For 9 crystals of three elements we give the formation energy and mean nearest-neighbour distance. All values were computed with MACE-MPA-0 using MACE 0.3.16.

```
crystal       structure  formation energy (eV/atom)  mean nearest-neighbour distance (Å)
Na2MgPb        P6_3/mmc                       -0.14                               3.1488
YAuPb      half-Heusler                       -0.68                               2.9718
Ta2Si3Ge           Amm2                       -0.34                               2.7085
Ga3Sb4As7           R3m                       -0.07                               2.6015
Nb3CoNi7             Cm                       -0.24                               2.5689
Sc2Pt3Si2          Pbam                       -1.13                               2.5292
CoNiCu2            P2/m                        0.05                               2.4703
Fe2PI              R-3m                        0.03                               2.4525
Ta3CN2         P6_3/mmc                       -0.79                               2.2276
```

No clear link between the mean nearest-neighbour distance and the formation energy can be seen here.